# Table of minimum optical phonon frequency and formation energy for crystals that contain oxygen

Listed in this table are 10 crystals that contain oxygen, together with their minimum optical phonon frequency and formation energy. All values were calculated with SevenNet-0 using SevenNet 0.13.0.

| crystal | min. optical phonon at Γ (cm⁻¹) | formation energy (eV/atom) |
|---|---|---|
| RbNaH2O2 (Pm) | 71.16 | -1.31 |
| BaCaRu2O6 (P4/mmm) | -108.74 | -1.72 |
| Mg2Sb2O7 (C2/m) | 18.07 | -1.85 |
| KYCuO3 (Imm2) | -171.23 | -1.89 |
| MgZnSnO4 (Imma) | 71.40 | -1.91 |
| LaMgInO4 (I4mm) | -178.16 | -2.32 |
| BaTi2SnO7 (Imma) | -247.95 | -2.56 |
| NaLiTaNbO6 (R3) | 116.15 | -2.58 |
| Sc2AlInO6 (P-6m2) | -118.13 | -2.85 |
| GdLu4Y3O12 (Pm) | -76.29 | -3.58 |

At the upper end of the range in formation energy stands RbNaH2O2, with -1.31 eV/atom. At the lower end stands GdLu4Y3O12, with -3.58 eV/atom. For the crystals listed, knowledge of the formation energy gives little indication of the minimum optical phonon frequency. A similar formation energy, -1.89 eV/atom for KYCuO3 and -1.91 eV/atom for MgZnSnO4, is accompanied here by a distinct difference in minimum optical phonon frequency, -171.23 cm⁻¹ as compared with 71.40 cm⁻¹. Negative values in the phonon table are to be read as imaginary frequencies, and their presence shows that the structure, in this form, is not stable.